# A table of densities of states near the Fermi level for crystals of space group P-6m2

For 11 crystals of space group P-6m2, we calculate the densities of states near the Fermi level with LDA, running the calculations in CP2K, and collect the results in the table below. A prior relaxation with r2SCAN fixes the crystal structures used here. We take the mean atomic mass straight from each formula rather than from the calculations.

```json
[
  {"crystal": "KHgCO3F", "mean atomic mass (u)": 45.5, "DOS within 0.2 eV of the Fermi level (states/eV per atom)": 0.05},
  {"crystal": "In2CdGeO6", "mean atomic mass (u)": 51.1, "DOS within 0.2 eV of the Fermi level (states/eV per atom)": 0.08},
  {"crystal": "In2CdSnO6", "mean atomic mass (u)": 55.7, "DOS within 0.2 eV of the Fermi level (states/eV per atom)": 0.09},
  {"crystal": "InAg4Bi", "mean atomic mass (u)": 125.9, "DOS within 0.2 eV of the Fermi level (states/eV per atom)": 0.29},
  {"crystal": "ZrTiN2", "mean atomic mass (u)": 41.8, "DOS within 0.2 eV of the Fermi level (states/eV per atom)": 0.29},
  {"crystal": "Ti4AlInC2", "mean atomic mass (u)": 44.7, "DOS within 0.2 eV of the Fermi level (states/eV per atom)": 0.33},
  {"crystal": "Ti4InSnC2", "mean atomic mass (u)": 56.1, "DOS within 0.2 eV of the Fermi level (states/eV per atom)": 0.38},
  {"crystal": "ScGa3C3", "mean atomic mass (u)": 41.5, "DOS within 0.2 eV of the Fermi level (states/eV per atom)": 0.57},
  {"crystal": "InNi3Bi", "mean atomic mass (u)": 100.0, "DOS within 0.2 eV of the Fermi level (states/eV per atom)": 0.65},
  {"crystal": "Ti4AlCoN2", "mean atomic mass (u)": 38.2, "DOS within 0.2 eV of the Fermi level (states/eV per atom)": 0.74},
  {"crystal": "TiCo6Mo", "mean atomic mass (u)": 62.2, "DOS within 0.2 eV of the Fermi level (states/eV per atom)": 0.97}
]
```

No crystal here has a density of states near the Fermi level above that of TiCo6Mo, 0.97 states/eV per atom, and none falls below that of KHgCO3F, 0.05 states/eV per atom. This set of crystals reveals no clear connection between the density of states near the Fermi level and the mean atomic mass. On average, the density of states near the Fermi level comes to 0.07 states/eV per atom for the 3 crystals that contain oxygen and to 0.53 states/eV per atom for the rest.